# Data set of crystals of three elements: elastic constant C44, maximum atomic spin moment, minimum optical phonon frequency and density

This table lists the elastic constant C44, maximum atomic spin moment, minimum optical phonon frequency and density of 7 crystals of three elements. All values were calculated with PBE in the unnamed plane-wave code.

\begin{tabular}{lrrrrr}
\hline
crystal & structure & C44 (GPa) & max. spin moment of an atom (μB) & min. optical phonon at Γ (cm⁻¹) & density (g/cm³) \\
\hline
La2NiS4 & I4/mmm & 18.89 & 0.7 & 59.9 & 4.751 \\
Ti2MnFe & P4/mmm & 66.25 & 0.7 & 160.1 & 6.550 \\
Ti2CoSi & F-43m & 58.44 & 1.3 & 200.6 & 5.563 \\
AlFe2Co & P4/mmm & 101.42 & 2.4 & 187.7 & 6.878 \\
HfCoO3 & R-3 & 37.30 & 2.5 & 109.6 & 8.094 \\
ZnFe2Co & P4/mmm & 120.17 & 2.6 & 162.6 & 8.172 \\
Cr2CdS4 & spinel & 41.26 & 2.7 & 92.4 & 4.177 \\
\hline
\end{tabular}

The elastic constant C44 ranges from 18.89 GPa for La2NiS4 to 120.17 GPa for ZnFe2Co. As a rule, the minimum optical phonon frequency is higher where the elastic constant C44 is higher. This is a tendency, not a strict law. Compare ZnFe2Co with Ti2CoSi. Although ZnFe2Co has the higher elastic constant C44 (120.17 GPa, against 58.44 GPa), its minimum optical phonon frequency of 162.6 cm⁻¹ is lower than the 200.6 cm⁻¹ of Ti2CoSi.